### Calculated maximum atomic spin moment and maximum gap near the Fermi level of point defects in crystals that contain carbon

For 7 point defects in crystals that contain carbon, the maximum atomic spin moment and maximum gap near the Fermi level were calculated with LDA, using VASP 6.6.1. The results are given in the table below. The calculations were performed on crystal structures previously relaxed with r2SCAN.

```
crystal   crystal structure                       defect  max. spin moment of an atom (μB)  max. gap near the Fermi level (eV)
MgCN2                  R-3m   Se-doped, cell of 64 atoms                             0.223                                2.98
ZnCO3                  R-3c  C vacancy, cell of 39 atoms                             0.932                                2.29
CuBC4N4               P-43m   Se-doped, cell of 40 atoms                             0.318                                1.80
SiC                    P3m1   Cu-doped, cell of 70 atoms                             0.614                                1.17
CsCuC2             P4_2/mmc    P-doped, cell of 32 atoms                             0.188                                1.33
CdCO3                  R-3c                      12.5% B                             0.160                                2.52
CaCdC2O6                R-3   Ag-doped, cell of 40 atoms                             0.363                                2.86
```

Of the crystals in the table, Se-doped MgCN2 has the largest maximum gap near the Fermi level, at 2.98 eV, and Cu-doped SiC has the smallest, at 1.17 eV. There is no clear connection between the maximum gap near the Fermi level and the maximum atomic spin moment of these crystals.